For 10 crystals that contain oxygen, the bulk modulus and Young's modulus were calculated with PET-OMAD-S, using UPET 0.3.1, and the results are collected in the following table.

| crystal | structure | bulk modulus (GPa) | Young's modulus (GPa) |
|---|---|---|---|
| CdO | NiAs type | 133.2 | 71.8 |
| WTeO6 | P4/mmm | 166.9 | 279.2 |
| HfWO4 | P-1 | 240.6 | 264.0 |
| Ta3WO8 | C2/m | 268.4 | 291.1 |
| ZrMoO4 | P2_1 | 195.7 | 215.0 |
| NiBiO3 | R3c | 140.2 | 130.7 |
| HfWO5 | Pmc2_1 | 43.6 | 84.2 |
| TaNbV2O10 | P1 | 138.0 | 97.9 |
| Zn2CdO3 | P3m1 | 124.0 | 81.2 |
| Li2TaAsO6 | R-3 | 163.5 | 263.5 |

As the Young's modulus increases, the bulk modulus mostly increases too. HfWO5 and CdO form an exception: with Young's modulus values of 84.2 GPa and 71.8 GPa, the bulk modulus of HfWO5 (43.6 GPa) is lower than that of CdO (133.2 GPa). The highest bulk modulus is found for Ta3WO8 and the lowest for HfWO5.